# Crystals that contain oxygen: band gaps

The following table collects calculated band gaps for 6 crystals that contain oxygen. We obtain them with SCAN in VASP. PBE provides the relaxed crystal structures that these calculations start from. The calculations do not produce the mean atomic mass. It follows from the formula.

<table>
<tr><th>crystal</th><th>structure</th><th>mean atomic mass (u)</th><th>band gap (eV)</th></tr>
<tr><td>MoTe2O9</td><td>Cmmm</td><td>41</td><td>0.334</td></tr>
<tr><td>LaAl2BiO6</td><td>R32</td><td>50</td><td>2.899</td></tr>
<tr><td>La2ZnO4</td><td>Cmce</td><td>58</td><td>2.580</td></tr>
<tr><td>La3YO6</td><td>R-3</td><td>60</td><td>4.262</td></tr>
<tr><td>Sr2RuSnO6</td><td>C2/m</td><td>49</td><td>0.000</td></tr>
<tr><td>Ba4HfO6</td><td>R-3c</td><td>75</td><td>3.436</td></tr>
</table>

The smallest band gap belongs to Sr2RuSnO6 (0.000 eV), the largest band gap to La3YO6 (4.262 eV). In most cases, a crystal with a larger band gap also shows a higher mean atomic mass. MoTe2O9 runs against this tendency: its band gap is larger than that of Sr2RuSnO6 (0.334 eV against 0.000 eV), yet its mean atomic mass is lower (41 u against 49 u). The 3 crystals that contain lanthanum have a mean band gap of 3.247 eV, the others a mean of 1.257 eV.